Computed shear modulus, Debye temperature and Fermi velocity of crystals of the Cu3Au type

All values in the following table come from PBEsol calculations in Quantum ESPRESSO and give the shear modulus, Debye temperature and Fermi velocity of 8 crystals of the Cu3Au type.

| crystal | shear modulus (GPa) | elastic Debye temperature (K) | mean Fermi velocity (×10⁵ m/s) |
|---|---|---|---|
| CuAu3 | 37 | 195.6 | 8.2 |
| InAg3 | 27 | 209.3 | 12.2 |
| TaHg3 | 48 | 210.5 | 6.4 |
| Cd3Ni | 32 | 236.2 | 9.0 |
| TaRu3 | 143 | 437.2 | 4.9 |
| Ru3W | 189 | 496.2 | 5.1 |
| Ru3Mo | 180 | 534.6 | 5.1 |
| Co3Ni | 120 | 543.5 | 3.0 |

Crystals with a higher Debye temperature mostly have a lower Fermi velocity, although the trend is not strict. Ru3Mo and TaRu3 break the pattern: Ru3Mo has the higher Debye temperature of the two (534.6 K versus 437.2 K), and still its Fermi velocity (5.1 ×10⁵ m/s) is higher than that of TaRu3 (4.9 ×10⁵ m/s).